Calculated values of distance to the site's neighbours and substitution energy are given for 14 germanium-doped crystals that contain copper. The calculations used PBE in VASP 6.6.1.

```
crystal     crystal structure                      defect  mean distance to neighbours (Å)  substitution energy (eV)
AlCuPt2                P4/mmm  Ge-doped, cell of 32 atoms                            2.741                      1.63
Al3NiCu                  P3m1  Ge-doped, cell of 30 atoms                            2.698                      0.78
Cu2Sb                  P4/nmm  Ge-doped, cell of 24 atoms                            2.690                      0.23
Ni2CuSn                  Amm2  Ge-doped, cell of 32 atoms                            2.610                     -0.05
GaInCu2Se4                I-4  Ge-doped, cell of 32 atoms                            2.591                      1.31
GaCuSe2                 I-42d  Ge-doped, cell of 32 atoms                            2.582                      1.37
ZrHfCu2Si4               P4mm  Ge-doped, cell of 32 atoms                            2.493                      0.19
Cu2ZnSnSe4              I-42m  Ge-doped, cell of 32 atoms                            2.478                      0.30
BaGaCuP2                I-4m2  Ge-doped, cell of 25 atoms                            2.472                      1.10
Cu3BiS3            P2_12_12_1  Ge-doped, cell of 28 atoms                            2.448                      0.19
AlGaCu2S4                 I-4  Ge-doped, cell of 32 atoms                            2.441                      2.68
Cu2ZnSnS4                 I-4  Ge-doped, cell of 32 atoms                            2.307                      0.10
AlInCu2O4                C2/m  Ge-doped, cell of 32 atoms                            2.001                      4.52
InCuO2                   R-3m  Ge-doped, cell of 28 atoms                            1.983                      0.74
```

Sorting by distance to the site's neighbours does not bring the substitution energy into any clear order. All defects are neutral. Their energies refer to atoms exchanged with the pure elements.